The Young's modulus, Debye temperature and bulk modulus of crystals that contain selenium from calculation

Each row of the table is one of 13 crystals that contain selenium. The columns give the Young's modulus, Debye temperature and bulk modulus. All entries were obtained with MACE-MPA-0 in MACE.

| crystal | Young's modulus (GPa) | elastic Debye temperature (K) | bulk modulus (GPa) |
|---|---|---|---|
| IrRu3Se8 (R-3) | 256.58 | 435 | 172.91 |
| Sc2ZrAs2SeS (Pmmm) | 117.06 | 370 | 77.80 |
| Ge4Te3Se (P4/mmm) | 78.43 | 255 | 51.66 |
| HfW3Se8 (P1) | 98.44 | 248 | 74.59 |
| AgSe3 (Im-3m) | 70.69 | 242 | 60.67 |
| Mg2Mn3AlSe8 (R-3m) | 45.71 | 227 | 58.66 |
| CaMg3Se4 (Cm) | 31.80 | 212 | 42.46 |
| HfSnSe2S2 (P1) | 48.65 | 200 | 49.06 |
| CsErSe3S (Aem2) | 45.91 | 195 | 38.42 |
| PdPt3Te7Se (P1) | 67.45 | 188 | 70.91 |
| La2Se2S (P-6m2) | 36.48 | 177 | 49.20 |
| Pt3P2Se2 (I2_13) | 50.14 | 174 | 73.38 |
| GaSbSe3 (Cc) | 23.09 | 147 | 18.37 |

The highest Young's modulus in the table belongs to IrRu3Se8, with 256.58 GPa. The lowest belongs to GaSbSe3, with 23.09 GPa. Where the Young's modulus is higher, the bulk modulus is mostly higher too. Ge4Te3Se does not fit this pattern when set beside Pt3P2Se2. Its Young's modulus is higher, 78.43 GPa against 50.14 GPa. Its bulk modulus is lower, 51.66 GPa against 73.38 GPa.